## Crystals that contain silver compared by mean nearest-neighbour distance, density and longitudinal speed of sound

What this table holds is the mean nearest-neighbour distance, density and longitudinal speed of sound of 10 crystals that contain silver. None of it is measured: every value comes from PET-OMAD-S calculations run in UPET 0.3.1.

| crystal | mean nearest-neighbour distance (Å) | density (g/cm³) | longitudinal speed of sound (km/s) |
|---|---|---|---|
| TiZnCuAgS4 (I-4) | 2.300 | 4.37 | 4.9 |
| CuAg (P4/mmm) | 2.680 | 10.15 | 4.3 |
| LaAg2PS4 (C2/m) | 2.565 | 5.56 | 4.3 |
| MgScAg2 (Heusler) | 2.881 | 6.43 | 4.2 |
| YTaGa3Ag3 (P-4m2) | 2.837 | 9.37 | 4.0 |
| LiMg2Ag3 (P-3m1) | 2.776 | 6.20 | 3.7 |
| AgSe3 (Im-3m) | 2.732 | 7.02 | 3.7 |
| AgTe2Se (I4/mmm) | 2.877 | 7.34 | 3.5 |
| InAg6Pb (P4/mmm) | 2.926 | 10.86 | 3.2 |
| Cd4AgAu3Sb4 (P-43m) | 2.837 | 9.65 | 3.1 |

On the whole, the higher the longitudinal speed of sound, the smaller the mean nearest-neighbour distance, as a rule rather than without fail. An exception is MgScAg2: its longitudinal speed of sound is higher than that of LiMg2Ag3 (4.2 km/s against 3.7 km/s), yet its mean nearest-neighbour distance is larger (2.881 Å against 2.776 Å).